Calculated values of the net spin moments per atom are presented for 6 crystals of four elements. The calculations were carried out with GPAW 26.7.0 at the SCAN level. The calculations employ structures relaxed in advance with r2SCAN. The mean atomic mass requires no calculation, as it is fixed by the chemical formula.

| crystal | mean atomic mass (u) | net moment per atom (μB) |
|---|---|---|
| TiTaCoRu (P4mm) | 97.2 | 0.444 |
| Ba2CoWO6 (Fm-3m) | 61.3 | 0.300 |
| Ba2TaFeO6 (P4/mmm) | 60.7 | 0.473 |
| Ba2CoMoO6 (Fm-3m) | 52.6 | 0.300 |
| FeSbO2F2 (C2/c) | 41.3 | 0.000 |
| MgV2ZnF10 (C2) | 27.3 | 0.286 |

In broad terms, the net spin moment per atom tends to be larger where the mean atomic mass is higher. Comparing TiTaCoRu with Ba2TaFeO6 illustrates a departure from the trend. With a mean atomic mass of 97.2 u against 60.7 u, TiTaCoRu might be expected to follow the pattern, yet its net spin moment per atom of 0.444 μB is smaller than the 0.473 μB found for Ba2TaFeO6.